The table below lists the bulk modulus, transverse speed of sound and shear modulus of 20 crystals that contain oxygen, calculated with SevenNet-0 in SevenNet.

<table>
<tr><th>crystal</th><th>structure</th><th>bulk modulus (GPa)</th><th>transverse speed of sound (km/s)</th><th>shear modulus (GPa)</th></tr>
<tr><td>Mg3CdO4</td><td>P2/m</td><td>146.7</td><td>3.76</td><td>68</td></tr>
<tr><td>TiNb3O8</td><td>Cmmm</td><td>221.7</td><td>3.63</td><td>70</td></tr>
<tr><td>YTi2CuO6</td><td>Pmn2_1</td><td>104.5</td><td>2.93</td><td>42</td></tr>
<tr><td>TiSnPb2O6</td><td>Pmm2</td><td>63.0</td><td>2.02</td><td>30</td></tr>
<tr><td>SiGeN2O</td><td>P2_1</td><td>96.4</td><td>4.33</td><td>68</td></tr>
<tr><td>MgAs2H4O8</td><td>P-1</td><td>23.8</td><td>2.19</td><td>13</td></tr>
<tr><td>Ca6ZrO8</td><td>Fm-3m</td><td>97.9</td><td>4.16</td><td>59</td></tr>
<tr><td>Nb2SnO6</td><td>P-3m1</td><td>143.7</td><td>3.15</td><td>62</td></tr>
<tr><td>LiScBi2O7</td><td>C2</td><td>73.9</td><td>2.14</td><td>29</td></tr>
<tr><td>ZrHfSiGeO8</td><td>Imm2</td><td>219.3</td><td>4.10</td><td>107</td></tr>
<tr><td>Ba2ZrTiO6</td><td>P4mm</td><td>132.0</td><td>3.67</td><td>79</td></tr>
<tr><td>MgGeO3</td><td>C2/m</td><td>113.6</td><td>3.86</td><td>64</td></tr>
<tr><td>HfZnO3</td><td>R3c</td><td>181.9</td><td>2.96</td><td>72</td></tr>
<tr><td>La3In4BiO12</td><td>Pm</td><td>133.8</td><td>2.52</td><td>47</td></tr>
<tr><td>Sr3HfSn2O9</td><td>P4/mmm</td><td>147.0</td><td>3.61</td><td>84</td></tr>
<tr><td>TaGaO4</td><td>Cmc2_1</td><td>113.3</td><td>2.64</td><td>47</td></tr>
<tr><td>Li2Ga2S3O</td><td>Pc</td><td>39.4</td><td>2.63</td><td>21</td></tr>
<tr><td>Zr3NbO8</td><td>R-3m</td><td>217.6</td><td>3.79</td><td>88</td></tr>
<tr><td>Ba3HfO5</td><td>I4/mcm</td><td>56.7</td><td>2.02</td><td>26</td></tr>
<tr><td>GdGaO3</td><td>C2/m</td><td>136.9</td><td>2.49</td><td>40</td></tr>
</table>

Ca6ZrO8 and ZrHfSiGeO8 have nearly the same transverse speed of sound (4.16 km/s and 4.10 km/s) but clearly different values of shear modulus (59 GPa and 107 GPa). There is a tendency for the shear modulus to be higher where the transverse speed of sound is higher. One case against the tendency: Ca6ZrO8, with a higher transverse speed of sound than Sr3HfSn2O9 (4.16 km/s against 3.61 km/s), has a shear modulus of 59 GPa, which is lower than the 84 GPa of Sr3HfSn2O9. An exception of the same kind is SiGeN2O compared with Zr3NbO8. Here SiGeN2O has the higher transverse speed of sound (4.33 km/s against 3.79 km/s for Zr3NbO8), and its shear modulus is nevertheless lower (68 GPa against 88 GPa). A mean transverse speed of sound of 4.10 km/s holds for the 3 crystals that contain germanium, against 2.96 km/s for all others.